## Table of density and volume per atom for crystals that contain calcium

The table lists the density and volume per atom of 13 crystals that contain calcium. All values come from calculations with PBE in VASP 6.6.1. Calculations with PBE usually overestimate volumes slightly. The densities are then slightly too low.

| crystal | density (g/cm³) | volume per atom (Å³) |
|---|---|---|
| Ca2Sc (P6/mmm) | 2.0 | 34.4 |
| CaSc2 (rutile) | 2.0 | 35.4 |
| Ca2P (antifluorite) | 2.3 | 26.7 |
| CaB6 (Pm-3m) | 2.4 | 10.2 |
| CaAl6C (R-3) | 2.5 | 17.4 |
| CaO (wurtzite) | 2.8 | 16.8 |
| CaGeH4 (P4/nbm) | 2.8 | 11.6 |
| CaF2 (fluorite) | 3.1 | 14.0 |
| CaF7 (Im-3m) | 3.2 | 11.1 |
| CaNb (R-3m) | 4.6 | 23.8 |
| CaDyAs3 (cubic perovskite) | 5.1 | 28.1 |
| CaHf (P4/mmm) | 6.6 | 27.6 |
| CaHf3 (Cu3Au type) | 9.8 | 24.5 |

In these crystals, the density does not follow the volume per atom in any clear way. Density follows from two quantities: the mean atomic mass and the volume per atom. Dividing the first, in u, by the second, in Å³, and multiplying by 1.6605 yields g/cm³.